Band gaps across crystals that contain tin

Here we have 6 crystals that contain tin, and the table gives their band gaps as we calculate them with HSE06 in PySCF. The structures we start from come out of an earlier relaxation with rev-vdW-DF2, not with the method used here. One column is not a calculated result: the mean atomic mass, which we read off the formula.

```
crystal,structure,mean atomic mass (u),band gap (eV)
GeSnSe2,Pmn2_1,87.32,0.84
Sn2AsBr,Pmn2_1,98.06,0.57
GeSnS2,Cmc2_1,63.86,1.30
SnS,Pnma,75.38,1.26
GeSnO2,P4mm,55.83,1.35
Ge2Sn2TeSe2S,Pm,87.54,0.90
```

Band gap and mean atomic mass tend to pull in opposite directions here: a larger band gap usually comes with a lower mean atomic mass. One exception shows up with Ge2Sn2TeSe2S and GeSnSe2: Ge2Sn2TeSe2S has the larger band gap (0.90 eV against 0.84 eV), and still its mean atomic mass is higher, 87.54 u against 87.32 u. If we scan the band gap column, GeSnO2 comes out on top and Sn2AsBr ends up at the bottom.